### Minimum direct gap and effective hole mass across crystals that contain magnesium

The table lists the minimum direct gap and effective hole mass of 10 crystals that contain magnesium, calculated with PBE in CP2K. The structures had been relaxed beforehand with r2SCAN.

| crystal | structure | minimum direct gap (eV) | hole mass (mₑ) |
|---|---|---|---|
| LaYMgO4 | I4mm | 2.859 | 1.677 |
| MgSc2SnO6 | Imm2 | 1.645 | 1.260 |
| Mg2SiO4 | Pnma | 4.873 | 2.101 |
| MgTiO3 | C2/m | 2.800 | 2.268 |
| Mg3Zn5Te8 | Pm | 1.475 | 0.306 |
| MgCdSn2O6 | R3 | 1.864 | 2.196 |
| Y2Mg3Bi4 | P-43m | 1.252 | 0.277 |
| Mg3Zn2Cd3Te8 | Pm | 1.105 | 0.265 |
| Mg2GeSnO6 | R3 | 3.407 | 1.927 |
| Mg2SiGeO6 | Cc | 3.890 | 3.799 |

- On the whole, entries whose effective hole mass is larger also show a larger minimum direct gap.
- MgTiO3 runs against this trend: its effective hole mass is larger than that of Mg2SiO4 (2.268 mₑ against 2.101 mₑ), yet its minimum direct gap, at 2.800 eV, is smaller than the 4.873 eV of Mg2SiO4.
- Taken as a group, the 7 crystals that contain oxygen have a mean minimum direct gap of 3.048 eV, while the others have one of 1.277 eV.